Computed lattice parameter a and formation energy for crystals of space group R32 that contain molybdenum

We ran r2SCAN in VASP on 15 crystals of space group R32 that contain molybdenum. What came out is the lattice parameter a and formation energy you see in the table. The mean atomic mass is just the formula, worked out. No calculation needed.

| crystal | mean atomic mass (u) | a (Å) | formation energy (eV/atom) |
|---|---|---|---|
| Co5Mo3 | 72.81 | 6.38 | 0.2972 |
| Cr3Mo3Sn2 | 85.16 | 7.01 | 0.2921 |
| Co2Ru3Mo3 | 88.62 | 6.69 | 0.1480 |
| Ru5Mo3 | 99.15 | 6.85 | 0.1211 |
| W5Mo3 | 150.88 | 7.14 | 0.1009 |
| Cr3Ga2Mo3 | 72.91 | 6.74 | 0.0258 |
| Cr3Mo3Ge2 | 73.64 | 6.74 | 0.0129 |
| Ta5Mo3 | 149.07 | 7.38 | 0.0114 |
| Hf3Mo3Sn2 | 132.59 | 7.55 | -0.1487 |
| Cr3Mo3Si2 | 62.50 | 6.65 | -0.1841 |
| Nb3Pt2Mo3 | 119.59 | 7.17 | -0.3073 |
| Mo3As2P | 78.11 | 5.74 | -0.4025 |
| Mo3AsP2 | 70.79 | 5.68 | -0.5421 |
| TaMo2N3 | 69.15 | 5.02 | -0.7478 |
| Ta2MoN3 | 83.31 | 5.07 | -1.0519 |

Now compare the lattice parameter a with the mean atomic mass. A larger lattice parameter a mostly comes with a higher mean atomic mass. The trend isn't perfect. Compare Cr3Mo3Si2 with Ta2MoN3. Lattice parameter a: 6.65 Å and 5.07 Å. Mean atomic mass: 62.50 u and 83.31 u. So Cr3Mo3Si2 has the larger lattice parameter a, but its mean atomic mass is lower.